## Band gap, static permittivity and refractive index for a set of crystals that contain lanthanum

This table holds calculated band gap, static permittivity and refractive index for 8 crystals that contain lanthanum. The method is r2SCAN, the unnamed program.

| crystal | structure | band gap (eV) | static relative permittivity | long-wavelength refractive index |
|---|---|---|---|---|
| CaLa2S4 | I-42d | 2.54 | 21.1 | 2.6 |
| LaCS | C2/m | 2.01 | 15.8 | 2.4 |
| La2HSeSF | P-6m2 | 2.30 | 16.7 | 2.5 |
| LaCO | C2/m | 3.39 | 14.2 | 2.1 |
| La3NbO7 | Pnma | 3.46 | 31.8 | 2.1 |
| RbLaS2 | R-3m | 3.00 | 11.9 | 2.1 |
| Cs2LiLaCl6 | Fm-3m | 5.19 | 10.0 | 1.7 |
| La4TeSO4 | Cmmm | 2.79 | 39.3 | 2.4 |

The refractive index mostly falls as the band gap rises: a larger band gap tends to mean a lower refractive index. Exceptions exist. For CaLa2S4, the band gap is 2.54 eV and the refractive index 2.6, for LaCS they are 2.01 eV and 2.4, so the band gap of CaLa2S4 is larger while its refractive index is higher. Of all entries, Cs2LiLaCl6 has the largest band gap (5.19 eV) and LaCS the smallest (2.01 eV). Averaged over the 5 crystals that contain sulfur, the band gap is 2.53 eV, against 4.01 eV for the others.